### Crystals that contain manganese with their calculated density of states near the Fermi level, degree of spin polarisation near the Fermi level and maximum atomic spin moment

Listed are 8 crystals that contain manganese and their density of states near the Fermi level, degree of spin polarisation near the Fermi level and maximum atomic spin moment. The calculations used SCAN and were carried out in VASP. The structures come from an earlier relaxation with PBEsol. No calculation lies behind the mean atomic mass. It follows directly from the formula.

| crystal | structure | DOS within 0.2 eV of the Fermi level (states/eV per atom) | mean atomic mass (u) | degree of spin polarisation (%) | max. spin moment of an atom (μB) |
|---|---|---|---|---|---|
| Mn3In2Re3C2 | P-4m2 | 0.697 | 97.71 | 19.88 | 3.269 |
| BaMn2Sb2 | I4/mmm | 0.696 | 98.15 | 39.05 | 3.887 |
| MnFeCo3Ni3 | P-4m2 | 0.682 | 57.96 | 56.62 | 3.435 |
| MnFe2Co | Cmmm | 0.636 | 56.39 | 1.05 | 2.588 |
| MnCoGe | P6_3/mmc | 0.544 | 62.17 | 1.46 | 3.334 |
| Mn2Ni5Pt | Pmmm | 0.500 | 74.80 | 3.93 | 3.634 |
| MnFe2PtB4 | Pm | 0.479 | 50.62 | 15.57 | 2.181 |
| Mn3Ni2Pt | Cmmm | 0.330 | 79.55 | 3.47 | 3.825 |

The maximum atomic spin moment ranges from 2.181 μB for MnFe2PtB4 to 3.887 μB for BaMn2Sb2. Where the maximum atomic spin moment is larger, the mean atomic mass is mostly higher too. MnFeCo3Ni3 and Mn3In2Re3C2 go against this. Although MnFeCo3Ni3 has the larger maximum atomic spin moment of the two (3.435 μB and 3.269 μB), its mean atomic mass of 57.96 u is lower than the 97.71 u of Mn3In2Re3C2. Splitting the table helps here. The 3 crystals that contain iron have a mean maximum atomic spin moment of 2.735 μB, the others one of 3.590 μB. Mn3In2Re3C2 and MnCoGe have nearly the same maximum atomic spin moment, 3.269 μB and 3.334 μB, but clearly different mean atomic masses: 97.71 u and 62.17 u. Calculations of this kind do not show whether all of these crystals can be made. Some of them exist only on paper.